### Crystals that contain cadmium, calculated minimum direct gap and volume per atom

Below are minimum direct gap and volume per atom for 10 crystals that contain cadmium. These are calculated values, obtained with r2SCAN+D4 in the unnamed plane-wave code. Unlike the other columns, the mean atomic mass follows directly from the formula.

| crystal | structure | mean atomic mass (u) | minimum direct gap (eV) | volume per atom (Å³) |
|---|---|---|---|---|
| CdO2 | Pa-3 | 48.14 | 1.98 | 12.394 |
| AlInCd2O5 | P6_3/mmc | 49.62 | 0.97 | 12.988 |
| Zn3CdS4 | P3m1 | 54.60 | 2.15 | 20.697 |
| MgCdS2 | P3m1 | 50.21 | 2.53 | 23.778 |
| Cd5SeS4 | R3m | 76.93 | 1.21 | 25.754 |
| Cd4SeS3 | P3m1 | 78.10 | 1.21 | 25.922 |
| ZnCdTe2 | P3m1 | 108.25 | 1.30 | 31.458 |
| Mg2Cd3Te5 | I-4m2 | 102.38 | 1.86 | 34.228 |
| CdTe | R3m | 120.00 | 1.24 | 34.822 |
| CdTe | wurtzite | 120.00 | 1.25 | 34.825 |

The volume per atom ranges from 12.394 Å³ for CdO2 to 34.825 Å³ for CdTe (wurtzite). A larger volume per atom tends to go with a higher mean atomic mass. This is a tendency, not a strict rule. MgCdS2 and Zn3CdS4 go against this tendency. MgCdS2 has the larger volume per atom of the two (23.778 Å³ against 20.697 Å³). Yet its mean atomic mass is lower: 50.21 u against 54.60 u. Averaged over the 4 crystals that contain tellurium, the volume per atom is 33.833 Å³. Over the remaining crystals it is 20.256 Å³.